This table contains calculated values of volume per atom and effective electron mass for 10 crystals that contain antimony. All calculations were done in SIESTA 5.4.2 using LDA.

```
crystal                volume per atom (Å³)  electron mass (mₑ)
AlGa4Sb2As2P (Cm)                     24.00               0.048
Bi3SbTe3S3 (R3m)                      28.16               0.339
ZrCoSb (half-Heusler)                 17.89               1.674
BSbO4 (I4_1/amd)                       9.16               0.260
Al2SbAs (R3m)                         25.54               0.107
CaSb2O6 (P-31m)                       13.23               0.374
K4Mg4Sb3As (I4mm)                     28.78               0.145
ScSb3Te5S (R3m)                       29.10               0.202
Al4Sb3As (P3m1)                       27.11               0.115
GeSb2Te2Se2 (R3m)                     27.29               0.116
```

The volume per atom is largest for ScSb3Te5S (29.10 Å³) and smallest for BSbO4 (9.16 Å³). A clear trend of the volume per atom with the effective electron mass is not found for these crystals. The 3 crystals that contain tellurium have a mean volume per atom of 28.18 Å³. For the others, the mean is 20.82 Å³.